**Table of density and volume per atom across crystals of four elements**

Using SevenNet-0 in SevenNet, we computed the density and volume per atom of 9 crystals of four elements. The table summarizes what came out.

| crystal | structure | density (g/cm³) | volume per atom (Å³) |
|---|---|---|---|
| Sr2NbSnO6 | I4/m | 5.8 | 13.833 |
| La2MnAlO6 | P4/mmm | 6.5 | 11.703 |
| ScGeSbTe4 | I-4m2 | 5.7 | 31.066 |
| K2CuPbBr6 | Fm-3m | 4.0 | 34.176 |
| Ge2Sn2TeSe3 | P4/mmm | 5.9 | 26.484 |
| TaNbV2O8 | Pm | 5.9 | 11.740 |
| AlB3Sb2N2 | P3m1 | 5.3 | 12.880 |
| ZrTi2SnO8 | Imm2 | 5.1 | 11.860 |
| HfSi2SnO8 | Pmmm | 6.4 | 10.486 |

The largest volume per atom in the table belongs to K2CuPbBr6, and the smallest volume per atom belongs to HfSi2SnO8. In most rows, a higher density is paired with a smaller volume per atom. Treat this as a tendency, not a rule. Ge2Sn2TeSe3 and ZrTi2SnO8 go against this tendency. The density of Ge2Sn2TeSe3 (5.9 g/cm³) is higher than that of ZrTi2SnO8 (5.1 g/cm³), yet its volume per atom (26.484 Å³) is larger than the volume per atom of ZrTi2SnO8 (11.860 Å³). Ge2Sn2TeSe3 is the denser of the two even though it has the larger volume per atom. The reason is that its atoms are heavier on average, 93.40 u against 36.14 u for ZrTi2SnO8. Density is mean atomic mass divided by volume per atom, so the heavier atoms more than make up for the extra room. Compare Sr2NbSnO6 (density 5.8 g/cm³) with ScGeSbTe4 (density 5.7 g/cm³). The density is nearly the same, yet the volume per atom is 13.833 Å³ in one case and 31.066 Å³ in the other.